The table lists the density of states near the Fermi level and Fermi velocity of 9 crystals that contain copper, calculated with PBE in ABINIT. The crystal structures were relaxed beforehand with PBEsol. Mean atomic mass is determined by the formula and was not calculated.

```
crystal  structure  DOS within 0.2 eV of the Fermi level (states/eV per atom)  mean Fermi velocity (×10⁵ m/s)  mean atomic mass (u)
CaCuO2      P4/mmm                                                       0.18                             6.6                    34
Al2NiCu     P4/mmm                                                       0.23                             9.4                    44
AlCuAg        P3m1                                                       0.31                             9.2                    66
TiAl2Cu     P4/mmm                                                       0.46                             4.6                    41
Hf2Cu       I4/mmm                                                       0.48                             4.0                   140
NiCu3         R-3m                                                       0.51                             5.4                    62
Al2CoCu     P4/mmm                                                       0.53                             4.6                    44
CuRu     CsCl type                                                       1.19                             3.9                    82
CuRh     CsCl type                                                       1.27                             3.3                    83
```

- A higher density of states near the Fermi level generally goes with a lower Fermi velocity.
- NiCu3 and TiAl2Cu depart from this. NiCu3 has the higher density of states near the Fermi level (0.51 states/eV per atom against 0.46 states/eV per atom), yet its Fermi velocity is higher (5.4 ×10⁵ m/s against 4.6 ×10⁵ m/s).
- The 4 crystals that contain aluminium have a mean density of states near the Fermi level of 0.38 states/eV per atom, against 0.73 states/eV per atom for the others.